Listed below are 6 films with (010) faces together with their work function and density of states near the Fermi level. These quantities were computed with RPBE, and the calculations were run in VASP 6.6.1. The atomic positions and cell shapes were taken from earlier relaxations carried out with PBE.

| crystal | crystal structure | film | work function (eV) | DOS within 0.2 eV of the Fermi level (states/eV per atom) |
|---|---|---|---|---|
| TaW(010) | Cmmm | 18.5 Å | 4.6 | 0.835 |
| W3Si4Ge2(010) | C2/m | 4.6 Å | 4.5 | 0.754 |
| YNbSi4(010) | Amm2 | 7.3 Å | 4.3 | 0.585 |
| Ti2NbN3(010) | Immm | 8.6 Å | 2.7 | 0.531 |
| Ni2SiGe(010) | Pmc2_1 | 17.3 Å | 4.2 | 0.440 |
| LiBC5(010) | Amm2 | 3.8 Å | 5.6 | 0.175 |

The values given here reveal no systematic dependence of the density of states near the Fermi level on the work function.